**Crystals that contain phosphorus: effective hole mass and volume per atom**

This table covers 9 crystals that contain phosphorus. Listed are effective hole mass and volume per atom, calculated at the PBE+D3 level with SIESTA 5.4.2.

<table>
<tr><th>crystal</th><th>structure</th><th>hole mass (mₑ)</th><th>volume per atom (Å³)</th></tr>
<tr><td>AlGa4As4P</td><td>I-4m2</td><td>0.13</td><td>23.0</td></tr>
<tr><td>Ga3In2P5</td><td>C2</td><td>0.17</td><td>22.9</td></tr>
<tr><td>AlGaInP3</td><td>Cm</td><td>0.28</td><td>22.6</td></tr>
<tr><td>AlGa4P5</td><td>I-4</td><td>0.24</td><td>20.8</td></tr>
<tr><td>ZnGeP2</td><td>Pna2_1</td><td>0.22</td><td>20.4</td></tr>
<tr><td>LiMgP</td><td>half-Heusler</td><td>0.38</td><td>17.8</td></tr>
<tr><td>LiZnP</td><td>half-Heusler</td><td>0.23</td><td>15.3</td></tr>
<tr><td>Li3P</td><td>P6_3/mmc</td><td>0.67</td><td>14.2</td></tr>
<tr><td>AlP3O9</td><td>Cc</td><td>4.34</td><td>11.7</td></tr>
</table>

Effective hole mass and volume per atom tend to move in opposite directions: where effective hole mass is larger, volume per atom is usually smaller. AlGaInP3 and ZnGeP2 do not fit this pattern. Effective hole mass is larger for AlGaInP3 (0.28 mₑ against 0.22 mₑ), while its volume per atom is larger (22.6 Å³ against 20.4 Å³). AlGa4As4P has the largest volume per atom, 23.0 Å³, and AlP3O9 the smallest, 11.7 Å³. Of the crystals, 4 contain gallium. Their volume per atom averages 22.3 Å³, against 15.9 Å³ for the remainder.